Here are calculated values for 12 crystals of space group P3m1, covering band gap, Debye temperature and shear modulus, obtained with r2SCAN using VASP.

```json
[
  {"crystal": "ScAlGaN3", "band gap (eV)": 1.7, "elastic Debye temperature (K)": 826.45, "shear modulus (GPa)": 149},
  {"crystal": "HfWC", "band gap (eV)": 0.0, "elastic Debye temperature (K)": 406.35, "shear modulus (GPa)": 129},
  {"crystal": "Ga3P2N", "band gap (eV)": 0.0, "elastic Debye temperature (K)": 457.69, "shear modulus (GPa)": 58},
  {"crystal": "GdLuO3", "band gap (eV)": 4.4, "elastic Debye temperature (K)": 313.89, "shear modulus (GPa)": 46},
  {"crystal": "Si5Pb", "band gap (eV)": 0.0, "elastic Debye temperature (K)": 385.71, "shear modulus (GPa)": 46},
  {"crystal": "Al2InP3", "band gap (eV)": 1.6, "elastic Debye temperature (K)": 437.70, "shear modulus (GPa)": 45},
  {"crystal": "Be3HgSeS3", "band gap (eV)": 0.6, "elastic Debye temperature (K)": 377.26, "shear modulus (GPa)": 42},
  {"crystal": "Si2Pb", "band gap (eV)": 0.0, "elastic Debye temperature (K)": 288.89, "shear modulus (GPa)": 38},
  {"crystal": "AgGaS2", "band gap (eV)": 1.2, "elastic Debye temperature (K)": 248.99, "shear modulus (GPa)": 21},
  {"crystal": "Cd4TeS3", "band gap (eV)": 0.3, "elastic Debye temperature (K)": 197.59, "shear modulus (GPa)": 16},
  {"crystal": "Cd2HgTe3", "band gap (eV)": 0.4, "elastic Debye temperature (K)": 151.62, "shear modulus (GPa)": 14},
  {"crystal": "CdHg2Te2S", "band gap (eV)": 0.0, "elastic Debye temperature (K)": 146.13, "shear modulus (GPa)": 13}
]
```

Looking at the shear modulus, the extremes are ScAlGaN3 at 149 GPa and CdHg2Te2S at 13 GPa. Crystals with a higher Debye temperature tend to have a higher shear modulus as well, though the trend is not strict. This does not hold for Al2InP3 and GdLuO3: the Debye temperature of Al2InP3 is higher (437.70 K compared with 313.89 K), but its shear modulus is lower, 45 GPa against 46 GPa. For the 3 crystals that contain cadmium, the mean shear modulus is 14 GPa. The rest of the table averages 64 GPa.